Calculated mean nearest-neighbour distance and band gap for crystals of space group C2 that contain tin

The mean nearest-neighbour distance and band gap of 11 crystals of space group C2 that contain tin were calculated with PBE in VASP and are gathered in the table that follows. As is usual for PBE, the calculated band gaps are expected to be smaller than measured ones.

| crystal | mean nearest-neighbour distance (Å) | band gap (eV) |
|---|---|---|
| Si2SnO6 | 1.67 | 3.24 |
| Ge2SnO6 | 1.79 | 2.51 |
| SiGe3Sn2N8 | 1.85 | 1.08 |
| HfSn3O8 | 1.95 | 2.56 |
| SnO2 | 1.96 | 2.16 |
| Si2SnS6 | 2.18 | 1.45 |
| Si2SnSe6 | 2.34 | 0.76 |
| CoCu2SnSe4 | 2.43 | 0.00 |
| Si3Sn | 2.43 | 0.00 |
| CuAuSn4Pb4 | 2.86 | 0.00 |
| GaIn10Sn | 3.31 | 0.00 |

- Sorting the table by band gap shows the mean nearest-neighbour distance changing in the opposite direction in most cases, if not in all.
- Among the crystals that break the pattern are SnO2 and SiGe3Sn2N8, where a larger band gap for SnO2 (2.16 eV against 1.08 eV) goes with a larger mean nearest-neighbour distance (1.96 Å against 1.85 Å).
- At 3.31 Å, the mean nearest-neighbour distance of GaIn10Sn is the largest listed, whereas that of Si2SnO6, at 1.67 Å, is the smallest.
- Going down the group, the mean nearest-neighbour distance rises without interruption, as the series Si2SnO6 1.67 Å, Si2SnS6 2.18 Å, Si2SnSe6 2.34 Å shows.